Below are 8 point defects in crystals that contain cadmium with their distance to the site's neighbours and maximum gap near the Fermi level, calculated with PBE+D3(BJ) using Quantum ESPRESSO.

```
crystal      crystal structure                      defect  mean distance to neighbours (Å)  max. gap near the Fermi level (eV)
Mg3Zn2CdO6                P3m1                     16.7% N                            2.136                               0.528
CdH2O2                   P-3m1  Bi-doped, cell of 45 atoms                            2.391                               1.789
Cd6TeS5                   P3m1                    16.7% Li                            2.459                               0.814
Cd2Hg2I5Cl3               Pmm2  Au-doped, cell of 24 atoms                            2.734                               0.939
CdI2                      P3m1                    16.7% Se                            2.737                               1.437
CdHgI4                   P-4m2                    6.25% Te                            2.768                               1.057
MgCdI2Br2                 Pmm2                      25% Te                            2.775                               1.718
Cd4TeSe3                    Cm                      25% Sb                            2.813                               0.367
```

By distance to the site's neighbours, Cd4TeSe3 with 25% Sb comes out on top with 2.813 Å and Mg3Zn2CdO6 with 16.7% N at the bottom with 2.136 Å. In this set, the maximum gap near the Fermi level and the distance to the site's neighbours seem to vary independently of each other.